Listed are 10 crystals that contain indium with their density of states near the Fermi level and volume per atom, as calculated in VASP 6.6.1 with r2SCAN+D3(BJ).

| crystal | DOS within 0.2 eV of the Fermi level (states/eV per atom) | volume per atom (Å³) |
|---|---|---|
| GaIn2SeS3 (P3m1) | 0.424 | 24.651 |
| BaIn2AuGe (I4mm) | 0.300 | 25.472 |
| In2B2PN3 (P3m1) | 0.244 | 13.159 |
| In2BiAs (P4mm) | 0.220 | 27.592 |
| InBSb2 (R3m) | 0.146 | 25.839 |
| InB2PN2 (P3m1) | 0.120 | 10.133 |
| In4Te3S3 (C2/m) | 0.110 | 27.835 |
| Ga2InAsN2 (P3m1) | 0.086 | 16.180 |
| InBSb2 (P-4m2) | 0.070 | 25.587 |
| InBP2 (P3m1) | 0.053 | 17.888 |

The data gave no sign of a clear link between density of states near the Fermi level and volume per atom. The volume per atom ranged from 10.133 Å³ for InB2PN2 to 27.835 Å³ for In4Te3S3. Of the crystals listed, 3 contain nitrogen. Their mean volume per atom was 13.157 Å³, that of the others 24.981 Å³.

It remains open from these calculations whether all the crystals can be made. Several are only hypothetical.